## Calculated density of states near the Fermi level, formation energy, band gap and density of crystals that contain gallium

Calculated values (LDA, SIESTA) of the density of states near the Fermi level, formation energy, band gap and density for 8 crystals that contain gallium follow.

| crystal | structure | DOS within 0.2 eV of the Fermi level (states/eV per atom) | formation energy (eV/atom) | band gap (eV) | density (g/cm³) |
|---|---|---|---|---|---|
| V2Ga | I4/mmm | 0.881 | -0.2295 | 0.0 | 7.2 |
| SrGa2Ag3 | P6/mmm | 0.476 | -0.2805 | 0.0 | 7.7 |
| GaInGe2Te5 | P3m1 | 0.365 | -0.1613 | 0.0 | 6.6 |
| MnGaSe2Br | P2/m | 0.311 | -0.2887 | 0.0 | 5.3 |
| LiGa2Ni | Heusler | 0.233 | -0.4218 | 0.0 | 7.1 |
| GaIn2AsN2 | P3m1 | 0.197 | -0.1715 | 0.0 | 6.4 |
| GaTlTeSe | P-3m1 | 0.117 | -0.2087 | 0.0 | 6.8 |
| Ga3AsPN | P3m1 | 0.085 | -0.2835 | 0.0 | 5.1 |

Density ranges from 5.1 g/cm³ for Ga3AsPN to 7.7 g/cm³ for SrGa2Ag3. As a rule, a higher density goes with a higher density of states near the Fermi level, though not in every case. Compare GaTlTeSe with MnGaSe2Br: density 6.8 g/cm³ against 5.3 g/cm³, density of states near the Fermi level 0.117 states/eV per atom against 0.311 states/eV per atom. The density of GaTlTeSe is higher, yet its density of states near the Fermi level is lower. Nearly equal density does not mean nearly equal density of states near the Fermi level. For V2Ga and LiGa2Ni the density is 7.2 g/cm³ and 7.1 g/cm³, the density of states near the Fermi level 0.881 states/eV per atom and 0.233 states/eV per atom.

Densities from LDA are usually slightly too high, because its volumes are slightly smaller than measured.